We calculated the distance to the site's neighbours and change in volume per atom of 6 antimony-doped crystals that contain phosphorus with PBE. The calculations were run in Quantum ESPRESSO. The results are in the table.

| crystal | crystal structure | defect | mean distance to neighbours (Å) | change in volume (%) |
|---|---|---|---|---|
| Sn4As3P | Pm-3m | Sb-doped, cell of 32 atoms | 2.880 | 0.1 |
| MoP | WC type | Sb-doped, +2% biaxial strain in the (0001) plane, cell of 36 atoms | 2.628 | 1.1 |
| AlGa4As4P | R3m | Sb-doped, cell of 30 atoms | 2.614 | 1.6 |
| Al5GaAs3P3 | Cm | Sb-doped, cell of 24 atoms | 2.599 | 2.1 |
| Al3GaP2N2 | Pm | Sb-doped, cell of 32 atoms | 2.542 | 2.4 |
| Ga4PN3 | P-43m | Sb-doped, cell of 32 atoms | 2.528 | 6.1 |

Of all the crystals, Sb-doped Sn4As3P has the largest distance to the site's neighbours (2.880 Å). Sb-doped Ga4PN3 has the smallest distance to the site's neighbours (2.528 Å). If we sort the crystals by distance to the site's neighbours, we get the exact reverse of the order by change in volume per atom. There is no exception.